Below are the minimum direct gaps of 16 crystals that contain nitrogen. They were calculated, not measured. The method was mBJ, and the program was VASP 6.6.1. Structures were not relaxed in this step. They had been relaxed beforehand with PBE. Mean atomic masses come from the formulas alone. No calculation was needed for them.

| crystal | structure | minimum direct gap (eV) | mean atomic mass (u) |
|---|---|---|---|
| BN | zinc blende | 10.3 | 12.41 |
| Si3N4 | P6_3/m | 5.8 | 20.04 |
| HfSi2N4 | I-42d | 4.1 | 41.53 |
| Al4GaN5 | R3m | 4.0 | 24.77 |
| ScAl4InN6 | Cm | 4.0 | 29.31 |
| Si2GeN4 | R3m | 3.8 | 26.40 |
| Al4GaInN6 | Cm | 3.1 | 31.38 |
| Sc2InN3 | P-3m1 | 2.9 | 41.13 |
| AlN | WC type | 2.8 | 20.49 |
| La3Ge2N3O4 | Immm | 1.7 | 55.67 |
| AlIn2BN4 | I-42m | 1.7 | 40.43 |
| Ga3In2N5 | R3m | 1.3 | 50.88 |
| Y2Sc2GaN5 | I4/mmm | 1.3 | 40.75 |
| Sr4N2O | I4/mmm | 1.0 | 56.36 |
| GaIn3N4 | P-43m | 0.9 | 58.78 |
| YInBN3 | I4mm | 0.8 | 42.76 |

Sorted by minimum direct gap, the table starts with YInBN3 at 0.8 eV. It ends with BN at 10.3 eV. In most pairs of crystals, the one with the higher mean atomic mass has the smaller minimum direct gap. Compare HfSi2N4 with AlN. HfSi2N4 has the higher mean atomic mass of the two, 41.53 u against 20.49 u. Its minimum direct gap is still larger, 4.1 eV against 2.8 eV. This pair is an exception.